## Distance to the site's neighbours and change in volume per atom of point defects in crystals that contain arsenic

PBEsol calculations in VASP give the distance to the site's neighbours and change in volume per atom of the 10 point defects in crystals that contain arsenic listed here.

<table>
<tr><th>crystal</th><th>crystal structure</th><th>defect</th><th>mean distance to neighbours (Å)</th><th>change in volume (%)</th></tr>
<tr><td>SrCd2As2</td><td>P-3m1</td><td>Ba-doped, cell of 30 atoms</td><td>3.21</td><td>1.1</td></tr>
<tr><td>MgSnAs2</td><td>I-42d</td><td>Sb-doped, cell of 32 atoms</td><td>2.74</td><td>2.2</td></tr>
<tr><td>Ga2InSbAs2</td><td>P3m1</td><td>25% Cd</td><td>2.74</td><td>2.0</td></tr>
<tr><td>LiMnAs</td><td>P4/nmm</td><td>12.5% Sn</td><td>2.65</td><td>4.8</td></tr>
<tr><td>Nb2AsC</td><td>P6_3/mmc</td><td>P-doped, cell of 32 atoms</td><td>2.60</td><td>−0.6</td></tr>
<tr><td>Ga2In2As3P</td><td>R3m</td><td>16.7% Ge</td><td>2.60</td><td>−0.1</td></tr>
<tr><td>AlIn4As5</td><td>R3m</td><td>6.67% Si</td><td>2.55</td><td>−0.4</td></tr>
<tr><td>GaIn3As4</td><td>R3m</td><td>16.7% Zn</td><td>2.48</td><td>−3.3</td></tr>
<tr><td>InAs</td><td>wurtzite</td><td>N-doped, cell of 36 atoms</td><td>2.24</td><td>−3.2</td></tr>
<tr><td>PbAs2O6</td><td>P-31m</td><td>Ti-doped, cell of 27 atoms</td><td>1.96</td><td>−1.7</td></tr>
</table>

As a rule, where the change in volume per atom is larger, the distance to the site's neighbours is larger too. Compare LiMnAs with 12.5% Sn with Ba-doped SrCd2As2: change in volume per atom 4.8 % against 1.1 %, distance to the site's neighbours 2.65 Å against 3.21 Å. The change in volume per atom of LiMnAs with 12.5% Sn is larger, and still its distance to the site's neighbours is smaller. Ti-doped PbAs2O6 and GaIn3As4 with 16.7% Zn also run against the tendency, since the change in volume per atom is larger for Ti-doped PbAs2O6 (−1.7 % against −3.3 %) but the distance to the site's neighbours of Ti-doped PbAs2O6 (1.96 Å) is smaller than that of GaIn3As4 with 16.7% Zn (2.48 Å). At 3.21 Å, the distance to the site's neighbours of Ba-doped SrCd2As2 is the largest in the table. At 1.96 Å, that of Ti-doped PbAs2O6 is the smallest.